# Calculated electron mean free path at 300 K, Drude plasma energy, product of resistivity and mean free path and volume per atom for crystals of space group Cmcm

7 crystals of space group Cmcm with their electron mean free path at 300 K, Drude plasma energy, product of resistivity and mean free path and volume per atom, calculated with r2SCAN in the unnamed plane-wave code.

```
crystal  electron mean free path at 300 K (nm)  Drude plasma energy (eV)  resistivity × mean free path (×10⁻¹⁶ Ω m²)  volume per atom (Å³)
NiCu2                                     41.3                      5.12                                       10.64                  11.1
WB                                         6.2                      7.48                                        7.16                  10.3
HfB                                        6.9                      5.10                                       11.34                  12.9
TiGe                                       6.2                      2.81                                       21.61                  16.0
ScSi2                                      7.8                      5.44                                       12.78                  16.8
Ir2W                                       7.5                      4.42                                       12.42                  14.6
ZrSi2                                     15.1                      3.75                                       23.80                  16.8
```

Volume per atom and product of resistivity and mean free path tend to rise together in this table. ScSi2 and TiGe go against this. ScSi2 has the larger volume per atom (16.8 Å³ against 16.0 Å³) but a smaller product of resistivity and mean free path (12.78 ×10⁻¹⁶ Ω m² against 21.61 ×10⁻¹⁶ Ω m²).